## Computed elastic constant C12, elastic constant C33, Young's modulus and elastic constant C13 of crystals of two elements

Below you will find elastic constant C12, elastic constant C33, Young's modulus and elastic constant C13 of 10 crystals of two elements. The numbers come from MACE-MPA-0 calculations run in MACE 0.3.16.

```json
[
  {"crystal": "V7Ru", "structure": "I4/mmm", "C12 (GPa)": 198.15, "C33 (GPa)": 337.51, "Young's modulus (GPa)": 182, "C13 (GPa)": 150.19},
  {"crystal": "Nb5Co11", "structure": "P4mm", "C12 (GPa)": 177.96, "C33 (GPa)": 273.56, "Young's modulus (GPa)": 203, "C13 (GPa)": 179.54},
  {"crystal": "CuPt8", "structure": "I4/mmm", "C12 (GPa)": 175.59, "C33 (GPa)": 290.81, "Young's modulus (GPa)": 174, "C13 (GPa)": 213.44},
  {"crystal": "TiC", "structure": "P6_3/mmc", "C12 (GPa)": 173.81, "C33 (GPa)": 484.03, "Young's modulus (GPa)": 242, "C13 (GPa)": 63.69},
  {"crystal": "TaCu", "structure": "WC type", "C12 (GPa)": 172.18, "C33 (GPa)": 234.43, "Young's modulus (GPa)": 49, "C13 (GPa)": 71.39},
  {"crystal": "MgB2", "structure": "P6/mmm", "C12 (GPa)": 90.70, "C33 (GPa)": 326.95, "Young's modulus (GPa)": 275, "C13 (GPa)": 39.48},
  {"crystal": "Al4Ga", "structure": "I4/mmm", "C12 (GPa)": 60.56, "C33 (GPa)": 101.09, "Young's modulus (GPa)": 57, "C13 (GPa)": 62.57},
  {"crystal": "Y3Ag2", "structure": "P4/mbm", "C12 (GPa)": 55.73, "C33 (GPa)": 55.55, "Young's modulus (GPa)": 25, "C13 (GPa)": 40.65},
  {"crystal": "WSn2", "structure": "P6_422", "C12 (GPa)": 45.59, "C33 (GPa)": 229.20, "Young's modulus (GPa)": 119, "C13 (GPa)": 84.79},
  {"crystal": "Si3Sn13", "structure": "P3m1", "C12 (GPa)": 37.36, "C33 (GPa)": 71.00, "Young's modulus (GPa)": 37, "C13 (GPa)": 30.96}
]
```

Sorting by Young's modulus mostly sorts by elastic constant C33 as well: crystals with a higher Young's modulus generally show a higher elastic constant C33. Compare Nb5Co11 with V7Ru: Nb5Co11 has the higher Young's modulus, 203 GPa against 182 GPa, and still its elastic constant C33 is lower, 273.56 GPa against 337.51 GPa. The highest Young's modulus in the table belongs to MgB2, at 275 GPa, and the lowest to Y3Ag2, at 25 GPa.